## Point defects in crystals that contain niobium: change in volume per atom, density of states near the Fermi level and distance to the site's neighbours

The table holds change in volume per atom, density of states near the Fermi level and distance to the site's neighbours for 12 point defects in crystals that contain niobium. The values come from PBE calculations run in VASP 6.6.1.

```
crystal    crystal structure                                              defect  change in volume (%)  DOS within 0.4 eV of the Fermi level (states/eV per atom)  mean distance to neighbours (Å)
TaNbN2                   P-6                          Hf-doped, cell of 36 atoms                   0.4                                                        0.1                             2.09
TaNbAl6                 C2/m                                            8.33% Ge                   0.2                                                        0.3                             2.83
TaNbVN3                 P3m1                                             16.7% O                   1.1                                                        0.3                             2.24
TaNbAsP                   Cm  16.7% Zr, −0.75% biaxial strain in the (010) plane                   0.8                                                        0.3                             2.63
Nb4AlC3             P6_3/mmc                                              25% Si                  -0.7                                                        0.3                             2.93
TaNbWP3                 P3m1                           V-doped, cell of 24 atoms                  -1.2                                                        0.4                             2.47
Ta3Nb3Ga4               Amm2                                            12.5% Sn                   2.3                                                        0.4                             2.78
TaNbC2                 P-3m1                          Mo-doped, cell of 32 atoms                  -0.5                                                        0.4                             2.15
Nb3Mo3N4                P4mm                                               25% C                   1.0                                                        0.5                             2.19
Nb2N               CdI2 type                          Ti-doped, cell of 27 atoms                  -0.5                                                        0.5                             2.11
NbMo2                   Fmmm                                              25% Ta                   0.2                                                        0.6                             2.80
Nb6AlIn                 Pm-3                                            8.33% Ta                   0.0                                                        1.3                             3.05
```

Here distance to the site's neighbours and density of states near the Fermi level vary without a clear connection. Of all entries, Nb6AlIn with 8.33% Ta has the largest distance to the site's neighbours, at 3.05 Å, and Hf-doped TaNbN2 the smallest, at 2.09 Å. The 3 crystals that contain aluminium have a mean distance to the site's neighbours of 2.94 Å, the others one of 2.38 Å.